Here are 9 crystals that contain nickel. For each one the table gives the formation energy, maximum zone-centre phonon frequency without LO shift and mean nearest-neighbour distance. These are calculated values, from PET-OMat-S runs in UPET 0.3.1.

```
crystal      structure  formation energy (eV/atom)  max. phonon at Γ, no LO shift (cm⁻¹)  mean nearest-neighbour distance (Å)
In5Ni3Sn3Sb       Amm2                       -0.08                                203.37                               2.7004
TiAl6Ni           C2/m                       -0.28                                351.79                               2.6587
Ni3Ru5            Pmm2                        0.13                                262.15                               2.5854
BaNi2SiGe         I4mm                       -0.47                                349.57                               2.5339
SrTiZnNi2         Amm2                       -0.03                                274.48                               2.4994
Al2CoNi            R3m                       -0.10                                371.28                               2.4530
NiPd2PtSi2       P-4m2                       -0.57                                358.44                               2.4331
Ni4PtGe3            Pm                       -0.24                                295.06                               2.3800
NiCu3Se2S2        Cmm2                       -0.15                                303.75                               2.2772
```

Crystals with a higher maximum zone-centre phonon frequency without LO shift tend to have a lower formation energy. The rule is not strict. Al2CoNi and BaNi2SiGe break the pattern. With 371.28 cm⁻¹ against 349.57 cm⁻¹, Al2CoNi has the higher maximum zone-centre phonon frequency without LO shift. Its formation energy of -0.10 eV/atom is higher than the -0.47 eV/atom of BaNi2SiGe.